Net spin moment per atom, Fermi velocity and lattice parameter a for a set of crystals of the Cu3Au type

The table below lists the net spin moment per atom, Fermi velocity and lattice parameter a of 7 crystals of the Cu3Au type. I calculate all values with PW91 in SIESTA 5.4.2.

```
crystal  net moment per atom (μB)  mean Fermi velocity (×10⁵ m/s)   a (Å)
MnPt3                       1.079                            4.16  3.9349
MnPd3                       1.142                            3.54  3.9269
FePd3                       1.062                            3.30  3.8913
MnZn3                       0.659                            5.34  3.7641
Mn3Si                       1.307                            1.89  3.5966
MnNi3                       1.259                            2.87  3.5649
FeCo3                       1.876                            3.20  3.5456
```

The Fermi velocity and the net spin moment per atom mostly run against each other. A higher Fermi velocity usually comes with a smaller net spin moment per atom. MnPt3 and FePd3 go against this: MnPt3 has the higher Fermi velocity (4.16 ×10⁵ m/s against 3.30 ×10⁵ m/s), yet its net spin moment per atom is larger, 1.079 μB against 1.062 μB. With one element going down a group (MnNi3 1.259 μB, MnPd3 1.142 μB, MnPt3 1.079 μB), the net spin moment per atom falls step by step. FeCo3 has the largest net spin moment per atom in the table, 1.876 μB, and MnZn3 the smallest, 0.659 μB.